## Band gaps of crystals with the fluorite structure

For 11 crystals with the fluorite structure, the band gaps were calculated with LDA, using PySCF, and the results are collected in the following table. All structures were first relaxed with PBEsol, and the calculations were then performed on them. Of the quantities listed, only the mean atomic mass is obtained from the formula rather than from the calculations.

| crystal | band gap (eV) | mean atomic mass (u) |
|---|---|---|
| PbCl2 | 3.0 | 92.7 |
| PbF2 | 4.1 | 81.7 |
| HgF2 | 0.6 | 79.5 |
| HfSi2 | 0.0 | 78.2 |
| PrO2 | 0.0 | 57.6 |
| BaO2 | 0.0 | 56.4 |
| CdF2 | 2.7 | 50.1 |
| SrF2 | 6.6 | 41.9 |
| GeO2 | 0.0 | 34.9 |
| CaF2 | 7.0 | 26.0 |
| SiO2 | 1.9 | 20.0 |

Sorting the crystals by band gap gives no recognizable order in the mean atomic mass. For the 5 crystals that contain fluorine, the band gap averages 4.2 eV, against 0.8 eV for the other crystals.